# Mean nearest-neighbour distance, band gap and density in crystals of space group Cmmm

For 8 crystals of space group Cmmm, the table gives the mean nearest-neighbour distance, band gap and density as calculated with rSCAN in GPAW.

```json
[
  {"crystal": "SiGeO4", "mean nearest-neighbour distance (Å)": 1.81, "band gap (eV)": 3.9, "density (g/cm³)": 5.33},
  {"crystal": "SnSiO4", "mean nearest-neighbour distance (Å)": 1.84, "band gap (eV)": 3.1, "density (g/cm³)": 5.94},
  {"crystal": "GeSnO4", "mean nearest-neighbour distance (Å)": 1.92, "band gap (eV)": 1.9, "density (g/cm³)": 6.66},
  {"crystal": "TiMo", "mean nearest-neighbour distance (Å)": 2.65, "band gap (eV)": 0.0, "density (g/cm³)": 7.57},
  {"crystal": "HfGeO4", "mean nearest-neighbour distance (Å)": 1.93, "band gap (eV)": 2.2, "density (g/cm³)": 7.97},
  {"crystal": "HfSnO4", "mean nearest-neighbour distance (Å)": 2.06, "band gap (eV)": 3.1, "density (g/cm³)": 8.14},
  {"crystal": "Lu2CoRu5B4", "mean nearest-neighbour distance (Å)": 2.28, "band gap (eV)": 0.0, "density (g/cm³)": 10.61},
  {"crystal": "TaGa", "mean nearest-neighbour distance (Å)": 2.75, "band gap (eV)": 0.0, "density (g/cm³)": 12.69}
]
```

TaGa has the largest mean nearest-neighbour distance in the table, 2.75 Å, and SiGeO4 has the smallest mean nearest-neighbour distance, 1.81 Å. On the whole, the crystals with the larger mean nearest-neighbour distance also have the higher density. Compare TiMo and HfSnO4. The mean nearest-neighbour distance of TiMo is larger, 2.65 Å against 2.06 Å, but its density is lower: 7.57 g/cm³ against 8.14 g/cm³.